**A table of volume per atom and elastic constant C13 for crystals of three elements**

For 9 crystals of three elements, the volume per atom and elastic constant C13 were calculated with MACE-MPA-0 using MACE 0.3.16, and the results are collected in the following table.

```
crystal   structure  volume per atom (Å³)  C13 (GPa)
Ca4Te3Se      P-4m2                  37.7       16.8
LiTaSe3         R3c                  22.4       25.9
Sc5FeSb3   P6_3/mcm                  21.5       29.8
EuSnN2         P3m1                  17.9       64.1
NiCu2Ag       P-3m1                  13.4       70.5
CoNiRu         P3m1                  12.2      117.4
NbAlMo         P3m1                  16.3      137.5
Ni3RuSi8     P4/mmm                  13.9      154.0
TaCrN        P4/nmm                  11.2      167.8
```

A tendency can be seen for the volume per atom to be smaller in crystals whose elastic constant C13 is higher. Against this trend, NbAlMo has a higher elastic constant C13 than NiCu2Ag (137.5 GPa and 70.5 GPa), but a volume per atom that is larger, 16.3 Å³ as opposed to 13.4 Å³. In the comparison of Ni3RuSi8 with CoNiRu, the tendency is broken once more. Here Ni3RuSi8 has the higher elastic constant C13 of the two, at 154.0 GPa against 117.4 GPa, whereas its volume per atom of 13.9 Å³ is larger than the 12.2 Å³ of CoNiRu. A mean volume per atom of 13.2 Å³ is found for the 3 crystals that contain nickel, compared with 21.2 Å³ for the others. With 37.7 Å³, Ca4Te3Se shows the largest volume per atom of the set, whereas TaCrN, at 11.2 Å³, shows the smallest volume per atom.